The table lists the band gaps of 7 crystals of space group Fm-3m that contain hydrogen, calculated with PBEsol in the unnamed plane-wave code. The mean atomic mass column is derived from each formula rather than computed. PBEsol usually gives band gaps below the measured values.

| crystal | mean atomic mass (u) | band gap (eV) |
|---|---|---|
| Mg2FeH6 | 12 | 1.80 |
| Ca2FeH6 | 16 | 1.36 |
| Mg2RuH6 | 17 | 2.98 |
| Sr2RuH6 | 31 | 2.13 |
| Cs2NaInH6 | 41 | 1.14 |
| YbH3 | 44 | 0.00 |
| Cs2AlTlH6 | 50 | 0.82 |

Crystals with a larger band gap mostly have a lower mean atomic mass. Compare Mg2RuH6 with Mg2FeH6: the band gap is 2.98 eV against 1.80 eV, while the mean atomic mass is 17 u against 12 u, so Mg2RuH6 has the higher mean atomic mass despite the larger band gap.

Another case runs against the trend. Sr2RuH6 has a larger band gap than Ca2FeH6, 2.13 eV against 1.36 eV, but its mean atomic mass of 31 u is higher than the 16 u of Ca2FeH6. Of all entries, Mg2RuH6 reaches the largest band gap (2.98 eV) and YbH3 the smallest (0.00 eV).